The effective electron mass and maximum zone-centre phonon frequency without LO shift listed here for 12 crystals of space group Cmmm are calculated values (PBE, the unnamed code). Unlike the other columns, the mean atomic mass is fixed by the formula alone.

| crystal | mean atomic mass (u) | electron mass (mₑ) | max. phonon at Γ, no LO shift (cm⁻¹) |
|---|---|---|---|
| Ba4Zr5SnO15 | 55 | 0.9 | 750.93 |
| NaLaHf2O6 | 61 | 0.9 | 771.23 |
| BaSrHf2O6 | 68 | 0.5 | 762.93 |
| Ba2SrTi3O9 | 43 | 0.6 | 712.66 |
| Ba2SrSn3O9 | 57 | 0.1 | 716.21 |
| Zr2Sn3O10 | 47 | 0.4 | 721.57 |
| Ba2SrZr3O9 | 52 | 0.5 | 749.98 |
| Ba4MgZr5O15 | 51 | 0.8 | 813.50 |
| Ba3Ti2SnO9 | 51 | 2.4 | 688.13 |
| SnSiO4 | 35 | 0.3 | 801.81 |
| Si2SnCO8 | 26 | 0.3 | 926.37 |
| Ba4Zr5PbO15 | 58 | 0.6 | 746.29 |

The highest maximum zone-centre phonon frequency without LO shift belongs to Si2SnCO8, at 926.37 cm⁻¹, and the lowest maximum zone-centre phonon frequency without LO shift to Ba3Ti2SnO9, at 688.13 cm⁻¹. No pattern connecting maximum zone-centre phonon frequency without LO shift and effective electron mass emerges from this table.

These results say nothing about whether every crystal listed can be made. Some have only been proposed on paper.